Density and lattice parameter a for a set of crystals with the rock-salt structure

We report calculated density and lattice parameter a for 19 crystals with the rock-salt structure. Calculations used RPBE+D4 in the unnamed plane-wave code. Mean atomic mass is determined by the formula and was not computed.

```
crystal  mean atomic mass (u)  density (g/cm³)   a (Å)
WC                         98            15.91  4.3397
TaN                        97            15.31  4.3887
HgS                       116             9.42  5.4733
CdO                        64             8.02  4.7376
ZrN                        53             7.37  4.5596
SnSb                      120             7.17  6.0625
ZrC                        52             6.67  4.6842
SnSe                       99             6.25  5.9461
YSb                       105             6.08  6.1295
FeO                        36             6.06  4.2869
MnSe                       67             6.04  5.2806
ZrS                        62             5.90  5.1771
BaO                        77             5.88  5.5741
TiC                        30             5.01  4.2965
SrO                        52             4.91  5.1951
MgO                        20             3.53  4.2319
CsI                       130             3.48  7.9116
KI                         83             2.98  7.1785
KBr                        60             2.57  6.7525
```

Among the listed crystals, lattice parameter a is largest for CsI (7.9116 Å) and smallest for MgO (4.2319 Å). A larger lattice parameter a is mostly accompanied by a higher mean atomic mass. For KBr and WC the trend does not hold: KBr has the larger lattice parameter a (6.7525 Å, 4.3397 Å for WC), and its mean atomic mass of 60 u is lower than the 98 u of WC. A further deviation occurs for SrO and TaN. With lattice parameter a values of 5.1951 Å and 4.3887 Å, SrO has the larger lattice parameter a, yet its mean atomic mass (52 u) is lower than that of TaN (97 u). Lattice parameter a is almost the same for WC and FeO (4.3397 Å, 4.2869 Å), whereas their mean atomic mass values are 98 u and 36 u.